## Mean nearest-neighbour distance and density in crystals that contain mercury

For this comparison I took 11 crystals that contain mercury and calculated their mean nearest-neighbour distance and density with r2SCAN, using the unnamed plane-wave code.

| crystal | structure | mean nearest-neighbour distance (Å) | density (g/cm³) |
|---|---|---|---|
| CuAgHgSiTe4 | I-4 | 2.6208 | 6.360 |
| Mg2ZnHgTeS3 | Cm | 2.4392 | 4.496 |
| HgSO4 | Pmn2_1 | 1.6105 | 6.392 |
| HgTe | P6_422 | 2.8794 | 8.581 |
| HgTe4S | Pmmn | 2.7467 | 6.223 |
| Hg3P2 | Ia-3 | 2.5273 | 8.931 |
| Cu2HgSnS4 | I-42m | 2.3573 | 5.593 |
| Ti3Hg | Cu3Au type | 2.9109 | 8.193 |
| Cd5HgSeS5 | P31m | 2.5552 | 5.322 |
| Mg2ZnHgO4 | P4mm | 2.0548 | 6.986 |
| CuHgAs | P4/nmm | 2.4744 | 10.144 |

Knowing the density of a crystal in this table does not help much in guessing its mean nearest-neighbour distance. The mean nearest-neighbour distances range from 1.6105 Å for HgSO4 up to 2.9109 Å for Ti3Hg.